Here you will find calculated values of the minimum direct gaps for 12 crystals of space group Pnma. The calculations were done with mBJ in VASP 6.6.1. Structural relaxation was done beforehand with PBE, and the values here were calculated on those structures. The mean atomic mass depends only on the formula and is listed for reference, not as a calculated result.

| crystal | minimum direct gap (eV) | mean atomic mass (u) |
|---|---|---|
| SiGe | 0.94 | 50.4 |
| PbF2 | 5.90 | 81.7 |
| MgCuP | 1.23 | 39.6 |
| ScHO2 | 5.76 | 19.5 |
| Sc2PbS4 | 2.32 | 60.8 |
| CsPbI3 | 3.28 | 144.2 |
| CdSnO3 | 2.27 | 55.8 |
| YF3 | 9.03 | 36.5 |
| PbZrO3 | 3.60 | 69.3 |
| CdF2 | 6.18 | 50.1 |
| ZnSeO4 | 4.36 | 34.7 |
| MgTiO3 | 3.38 | 24.0 |

The minimum direct gap ranges from 0.94 eV for SiGe to 9.03 eV for YF3. The mean atomic mass does not follow the minimum direct gap in any clear way here. The 3 crystals that contain fluorine have a mean minimum direct gap of 7.04 eV, and the others one of 3.02 eV.